Calculated with HSE06 in the unnamed plane-wave code: maximum atomic spin moment and gap between filled and empty levels of 17 point defects in crystals that contain titanium. Geometries were taken from r2SCAN relaxations done before these calculations.

```
crystal	crystal structure	defect	max. spin moment of an atom (μB)	gap between filled and empty levels (eV)
TiNiO3	R-3	Ga-doped, cell of 40 atoms	1.70	0.2
Ti2InPt2Sb	I-42d	Ti-on-Pt antisite, cell of 24 atoms	1.33	0.2
Hf2TiVO8	Cm	O vacancy (next to 2 Hf and 1 V), cell of 35 atoms	1.26	1.1
BaTiO3	Amm2	Mo-doped, cell of 40 atoms	1.15	1.0
HfTi2VO8	Pm	Hf-on-Ti antisite (site 2 of 2), cell of 24 atoms	0.80	2.7
ZrHf2TiO8	I-4	Ti vacancy, cell of 47 atoms	0.78	2.0
Ba2ZrTiO6	Pmm2	V-doped, cell of 40 atoms	0.77	2.9
La2Ti2O7	Cmc2_1	V-doped, cell of 44 atoms	0.71	3.2
Sr2Ti3O8	C2/m	Ta-doped, cell of 26 atoms	0.69	0.5
HfTiO4	P2_1/m	N-doped, cell of 24 atoms	0.63	2.4
TiZnO3	R-3	In-doped, cell of 40 atoms	0.55	0.9
CaTiGeO5	C2/c	Ta-doped, cell of 32 atoms	0.54	0.9
SrTiO3	I4/mcm	Na-doped, cell of 40 atoms	0.37	0.0
TiO2	rutile	12.5% Br	0.33	1.0
ZrHfTi2O8	Cm	Al-doped, cell of 36 atoms	0.28	0.5
HfTiPb2O6	I4mm	In-doped, cell of 40 atoms	0.19	1.3
Ti4Bi2O11	C2/m	Ge-doped, cell of 51 atoms	0.17	2.2
```

The maximum atomic spin moment ranges from 0.17 μB for Ge-doped Ti4Bi2O11 to 1.70 μB for Ga-doped TiNiO3. In this table, maximum atomic spin moment and gap between filled and empty levels show no clear relation.